**Shear modulus and elastic constant C11 for a set of crystals of space group P6_3/mmc**

All entries are calculated values: the shear modulus and elastic constant C11 of 18 crystals of space group P6_3/mmc, computed with MACE-MPA-0 using MACE.

<table>
<tr><th>crystal</th><th>shear modulus (GPa)</th><th>C11 (GPa)</th></tr>
<tr><td>Cs3CuO</td><td>6.37</td><td>20.4</td></tr>
<tr><td>RbGaTe2</td><td>13.73</td><td>42.2</td></tr>
<tr><td>Li2MgPb</td><td>18.28</td><td>64.8</td></tr>
<tr><td>GdScIn</td><td>24.45</td><td>85.5</td></tr>
<tr><td>LaZnRu2</td><td>13.93</td><td>153.4</td></tr>
<tr><td>AlInCu2O5</td><td>28.67</td><td>190.0</td></tr>
<tr><td>LaZnPt2</td><td>39.89</td><td>199.6</td></tr>
<tr><td>YAlRu3Si</td><td>52.70</td><td>204.6</td></tr>
<tr><td>Zn2In2O5</td><td>44.02</td><td>208.8</td></tr>
<tr><td>Nb2Hg</td><td>40.86</td><td>218.5</td></tr>
<tr><td>ThPd3</td><td>51.13</td><td>220.2</td></tr>
<tr><td>YAlFe3Si</td><td>81.66</td><td>223.9</td></tr>
<tr><td>ThPt3</td><td>55.27</td><td>285.1</td></tr>
<tr><td>Nb2RuC</td><td>68.66</td><td>340.9</td></tr>
<tr><td>TaC</td><td>67.85</td><td>348.2</td></tr>
<tr><td>V4ZnC3</td><td>124.19</td><td>389.1</td></tr>
<tr><td>TiMo3N4</td><td>177.51</td><td>606.6</td></tr>
<tr><td>WB2</td><td>188.29</td><td>611.2</td></tr>
</table>

Elastic constant C11 and shear modulus are positively correlated in this set: crystals whose elastic constant C11 is higher mostly have a higher shear modulus. This does not apply to every pair. Nb2Hg has a higher elastic constant C11 than YAlRu3Si (218.5 GPa and 204.6 GPa) and nevertheless a lower shear modulus (40.86 GPa and 52.70 GPa). The tendency is also not followed by TaC relative to YAlFe3Si. The elastic constant C11 is higher for TaC (348.2 GPa) than for YAlFe3Si (223.9 GPa), whereas the shear modulus is lower for TaC (67.85 GPa) than for YAlFe3Si (81.66 GPa). The highest shear modulus in the table belongs to WB2 (188.29 GPa), the lowest shear modulus to Cs3CuO (6.37 GPa).